Crystals with the Heusler structure: calculated bulk modulus, shear modulus and volume per atom

The bulk modulus, shear modulus and volume per atom given below for 13 crystals with the Heusler structure were obtained from PBEsol calculations performed with SIESTA.

```json
[
  {"crystal": "TiAlCu2", "bulk modulus (GPa)": 151, "shear modulus (GPa)": 65.86, "volume per atom (Å³)": 13.2},
  {"crystal": "HfInCu2", "bulk modulus (GPa)": 144, "shear modulus (GPa)": 59.30, "volume per atom (Å³)": 15.7},
  {"crystal": "ZnNi2Ge", "bulk modulus (GPa)": 212, "shear modulus (GPa)": 57.05, "volume per atom (Å³)": 11.8},
  {"crystal": "ScZn2Ni", "bulk modulus (GPa)": 137, "shear modulus (GPa)": 46.56, "volume per atom (Å³)": 13.8},
  {"crystal": "VGaNi2", "bulk modulus (GPa)": 214, "shear modulus (GPa)": 39.91, "volume per atom (Å³)": 11.8},
  {"crystal": "Lu2MgAl", "bulk modulus (GPa)": 61, "shear modulus (GPa)": 38.30, "volume per atom (Å³)": 22.4},
  {"crystal": "Lu2MgGa", "bulk modulus (GPa)": 63, "shear modulus (GPa)": 34.84, "volume per atom (Å³)": 21.8},
  {"crystal": "MgCdAg2", "bulk modulus (GPa)": 90, "shear modulus (GPa)": 30.14, "volume per atom (Å³)": 17.9},
  {"crystal": "Mg2CdCu", "bulk modulus (GPa)": 67, "shear modulus (GPa)": 27.57, "volume per atom (Å³)": 17.6},
  {"crystal": "Li2InPb", "bulk modulus (GPa)": 38, "shear modulus (GPa)": 18.02, "volume per atom (Å³)": 20.2},
  {"crystal": "Li2TlPb", "bulk modulus (GPa)": 34, "shear modulus (GPa)": 14.66, "volume per atom (Å³)": 20.9},
  {"crystal": "RbLi2Sb", "bulk modulus (GPa)": 26, "shear modulus (GPa)": 12.85, "volume per atom (Å³)": 24.9},
  {"crystal": "KGa2In", "bulk modulus (GPa)": 31, "shear modulus (GPa)": 9.78, "volume per atom (Å³)": 23.8}
]
```

The bulk modulus and the volume per atom are inversely correlated in this set: a higher bulk modulus is mostly accompanied by a smaller volume per atom. A comparison of Lu2MgAl and Li2TlPb runs against this tendency. Lu2MgAl has the higher bulk modulus of the two (61 GPa against 34 GPa), while its volume per atom (22.4 Å³) is larger than that of Li2TlPb (20.9 Å³). Averaged over the 3 crystals that contain nickel, the volume per atom is 12.5 Å³. For the other crystals the average is 19.8 Å³.